The outward shift of the neighbours, defect formation energy and maximum shift of a host atom of 8 point defects in crystals that contain arsenic were calculated with MACE-MPA-0 in MACE and are gathered in the table that follows.

| crystal | crystal structure | defect | mean outward shift of neighbours (Å) | defect formation energy (eV) | max. shift of a host atom (Å) |
|---|---|---|---|---|---|
| Ga3In2As5 | R3m | In-on-Ga antisite (site 3 of 3), cell of 40 atoms | 0.12 | 0.193 | 0.2 |
| In4SbAs2P | Pm | Sb-on-In antisite (next to 1 As, 1 P and 2 Sb), cell of 32 atoms | 0.05 | 1.093 | 0.2 |
| Al3SbAsP | P3m1 | Al-on-Sb antisite, cell of 24 atoms | -0.08 | 1.466 | 0.1 |
| In6SbAs2P3 | P-4m2 | In-on-As antisite, cell of 24 atoms | 0.11 | 1.472 | 0.1 |
| BAs | zinc blende | B-on-As antisite, cell of 32 atoms | -0.20 | 1.671 | 0.2 |
| In6As5P | P3m1 | In vacancy (site 1 of 6), cell of 35 atoms | -0.14 | 2.913 | 0.4 |
| Al3GaAsP3 | Pmm2 | Ga vacancy, cell of 31 atoms | -0.13 | 3.418 | 0.1 |
| Al4AsP3 | Amm2 | Al vacancy (next to 4 P), −1.2% biaxial strain in the (001) plane, cell of 31 atoms | -0.13 | 3.761 | 0.1 |

The defect formation energy ranges from 0.193 eV for the In-on-Ga antisite in Ga3In2As5 to 3.761 eV for the Al vacancy in Al4AsP3. There is a broad tendency for the defect formation energy to move opposite to the outward shift of the neighbours, so that a larger outward shift of the neighbours mostly comes with a lower defect formation energy. Among the crystals that break the pattern are the Al vacancy in Al4AsP3 and the B-on-As antisite in BAs, where a larger outward shift of the neighbours for the Al vacancy in Al4AsP3 (-0.13 Å against -0.20 Å) goes with a higher defect formation energy (3.761 eV against 1.671 eV). A mean defect formation energy of 2.882 eV is found for the 3 crystals that contain aluminium, compared with 1.468 eV for all other entries. All defects are treated as neutral, with energies given for atoms exchanged with the pure elements.